Sheets that contain zirconium: mean nearest-neighbour distance and layer spacing

Using SevenNet 0.13.0, the mean nearest-neighbour distance and layer spacing were calculated at the SevenNet-0+D3(BJ) level for 10 sheets that contain zirconium, and the values are summarised in the following table.

```
crystal	form	mean nearest-neighbour distance (Å)	layer spacing (Å)
ZrNCl	2 layers	2.350	9.2347
Zr2PtSnS8	2 layers	2.474	5.4858
ZrHf4S10	2 layers	2.540	5.7386
ZrHf2S6	4 layers	2.541	5.7164
ZrHfSn2S8	2 layers	2.559	5.7074
ZrS2	turned 180°, S over a deeper S	2.567	5.6978
ZrSnS4	2 layers	2.573	5.6934
ZrHf2Se4S2	2 layers	2.595	5.9261
ZrSnSe3S	2 layers	2.646	5.8847
ZrPbBr6	3 layers	2.697	6.2913
```

Within this set, the mean nearest-neighbour distance does not vary with the layer spacing in any systematic way. ZrNCl shows the largest layer spacing (9.2347 Å) and Zr2PtSnS8 the smallest (5.4858 Å).